### Single layers: electron affinity and band gap

For 13 single layers I computed the electron affinity and band gap using LDA as implemented in CP2K 2026.2. The values are collected below. Before these calculations I relaxed the structures with PBEsol.

```
crystal    electron affinity (eV)  band gap (eV)
MgH2O2                       0.30          4.272
GaSe                         3.95          1.967
CaGeBr5Cl                    5.78          1.672
MgGeBr5Cl                    5.83          1.650
ZnGeBr5Cl                    5.65          1.518
Sb2S3                        4.42          1.042
MnH2O2                       0.35          1.041
MgMnH4O4                     0.46          0.932
AlCoP2S6                     4.03          0.807
Sb2SeS2                      4.53          0.748
CoPS4                        4.94          0.708
MnGeP2Se6                    4.53          0.599
CrPS4                        5.02          0.563
```

In this set the band gap is smallest for CrPS4 (0.563 eV) and largest for MgH2O2 (4.272 eV). Knowing the electron affinity of a crystal in this table tells me little about its band gap.